# Computed ionisation energy, surface energy and mean nearest-neighbour distance for a set of films with (110) faces

Calculations with HSE06 in the unnamed plane-wave code supply the ionisation energy, surface energy and mean nearest-neighbour distance of the 11 films with (110) faces gathered in the following table.

| crystal | crystal structure | film | ionisation energy (eV) | surface energy (J/m²) | mean nearest-neighbour distance (Å) |
|---|---|---|---|---|---|
| Ga2GeTe(110) | I-42d | 8.4 Å | 5.0 | 0.55 | 2.51 |
| GaAlSb2(110) | I-42d | 13.0 Å | 5.0 | 0.59 | 2.65 |
| Cs4TlCl5(110) | I4 | 15.1 Å | 5.7 | 0.15 | 3.30 |
| In2GeTe(110) | I-42d | 6.8 Å | 5.0 | 0.44 | 2.71 |
| TiO2(110) | Pbcn | 10.5 Å | 8.3 | 0.98 | 1.84 |
| GeSn4Te5(110) | I4 | 13.9 Å | 4.6 | 0.18 | 2.91 |
| ZnMoO4(110) | P2/c | 3.6 Å | 8.7 | 0.43 | 1.77 |
| AuSbTe(110) | C2/c | 4.2 Å | 4.9 | 0.09 | 2.70 |
| ZrO2(110) | P2_1/c | 10.9 Å | 6.8 | 1.35 | 2.04 |
| MgHgTe2(110) | I-42d | 11.4 Å | 5.8 | 0.23 | 2.77 |
| MgSiO3(110) | Cmcm | 7.7 Å | 7.0 | 1.67 | 1.76 |

With 1.67 J/m², MgSiO3(110) has the highest surface energy in the table, and AuSbTe(110) has the lowest, at 0.09 J/m². In general, a larger mean nearest-neighbour distance goes with a lower surface energy, though not in every case. For GaAlSb2(110), the mean nearest-neighbour distance of 2.65 Å exceeds the 1.77 Å of ZnMoO4(110), yet its surface energy is higher, 0.59 J/m² against 0.43 J/m², contrary to the trend.